The table covers 11 point defects in crystals that contain gallium. Each row gives distance to the site's neighbours, change in volume per atom and substitution energy as calculated with r2SCAN+D3(BJ)-ATM, using the unnamed plane-wave code.

```
crystal    crystal structure                                                               defect  mean distance to neighbours (Å)  change in volume (%)  substitution energy (eV)
Ga2O3                   C2/m                                           Ca-doped, cell of 30 atoms                             2.13                 4.141                       1.2
GaCuSeS                   Cc  I-doped, +0.75% biaxial strain in the (001) plane, cell of 32 atoms                             2.74                 3.094                       2.4
GaAgO2                Pna2_1                                           Cd-doped, cell of 32 atoms                             2.16                 1.388                       3.9
Ga2Mo2C             P6_3/mmc                                           Sn-doped, cell of 40 atoms                             2.92                 1.163                       0.3
Ti2GaC              P6_3/mmc                                            B-doped, cell of 32 atoms                             2.15                 0.889                       1.6
GaN                 wurtzite                                            V-doped, cell of 48 atoms                             1.98                 0.348                       0.1
GaS                 P6_3/mmc                                           Ge-doped, cell of 32 atoms                             2.32                -0.132                       3.6
SrGa2Au2                Cmme                                           Al-doped, cell of 30 atoms                             2.57                -0.204                      -0.2
GaAs             zinc blende                                           Cu-doped, cell of 32 atoms                             2.35                -0.842                       2.0
Zn3Ga2Se6                 R3                                            B-doped, cell of 33 atoms                             2.13                -2.182                       3.4
InGaZnO4                 R3m                                            B-doped, cell of 28 atoms                             1.76                -3.008                       1.4
```

Between the substitution energy and the change in volume per atom, this table shows no clear relation. The substitution energy ranges from -0.2 eV for Al-doped SrGa2Au2 up to 3.9 eV for Cd-doped GaAgO2.

Each defect is neutral, and its energy is for atoms exchanged with the pure elements.